Calculated band gap, ionisation energy, surface energy and electron affinity of films with (001) faces that contain oxygen

We calculate band gap, ionisation energy, surface energy and electron affinity for 6 films with (001) faces that contain oxygen with PBEsol, using VASP, and list them below.

```
crystal        crystal structure    film  band gap (eV)  ionisation energy (eV)  surface energy (J/m²)  electron affinity (eV)
NaReO4(001)               I4_1/a  11.5 Å           3.44                     8.0                   0.19                   4.561
NaLiV2O6(001)               C2/c  10.7 Å           3.07                     7.4                   0.38                   4.376
TeO2(001)               P4_12_12   9.3 Å           2.40                     5.3                   0.63                   2.901
Sc2SnO5(001)                Cmcm  10.4 Å           3.33                     5.4                   1.41                   2.073
HfO2(001)                   Pbca   5.0 Å           3.19                     7.4                   1.70                   4.189
LiNbO3(001)                 C2/c  19.6 Å           2.77                     6.3                   2.29                   3.499
```

Of all entries, Sc2SnO5(001) shows the smallest electron affinity, 2.073 eV, and NaReO4(001) the largest electron affinity, 4.561 eV. Sorting by ionisation energy roughly sorts by electron affinity too: the higher the ionisation energy, the larger the electron affinity, on the whole. Exceptions exist, among them Sc2SnO5(001) and TeO2(001). The ionisation energy of Sc2SnO5(001) is higher (5.4 eV versus 5.3 eV), while its electron affinity is smaller (2.073 eV versus 2.901 eV).